For 15 crystals of space group I4/mmm I calculated the density of states near the Fermi level and Fermi velocity with r2SCAN, using VASP 6.6.1. The results are in the table below. Before these calculations, the structures had been relaxed with PBEsol. The mean atomic mass column comes from the chemical formula alone.

```
crystal  mean atomic mass (u)  DOS within 0.2 eV of the Fermi level (states/eV per atom)  mean Fermi velocity (×10⁵ m/s)
CsO2                       55                                                       2.13                            0.94
VNi3                       57                                                       0.61                            2.93
GdC2                       60                                                       0.27                            8.63
MnGaNi2                    61                                                       0.38                            6.27
NbNi3                      67                                                       0.39                            4.30
TaAl2                      78                                                       0.62                            5.30
TaNi3                      89                                                       0.36                            4.61
TaNi2                      99                                                       0.39                            4.52
Cu2Au                     108                                                       0.28                           10.86
TaAs2                     110                                                       0.41                            9.52
Pt2Si                     139                                                       0.23                           11.23
AlAu2                     140                                                       0.22                           12.35
VPt3                      159                                                       0.75                            3.98
CdHg3                     179                                                       0.32                           11.37
TaW2                      183                                                       0.38                            8.09
```

Of all entries, AlAu2 has the highest Fermi velocity, at 12.35 ×10⁵ m/s, and CsO2 has the lowest, at 0.94 ×10⁵ m/s. As a rule, the higher the density of states near the Fermi level, the lower the Fermi velocity, although the trend is not strict.

One exception is TaAs2: its density of states near the Fermi level is higher than that of TaNi3 (0.41 states/eV per atom against 0.36 states/eV per atom), yet its Fermi velocity is higher (9.52 ×10⁵ m/s against 4.61 ×10⁵ m/s). Down the group, the Fermi velocity rises each time: VNi3 2.93 ×10⁵ m/s, NbNi3 4.30 ×10⁵ m/s, TaNi3 4.61 ×10⁵ m/s. Averaged over the 5 crystals that contain nickel, the Fermi velocity is 4.53 ×10⁵ m/s, against 8.23 ×10⁵ m/s for the rest.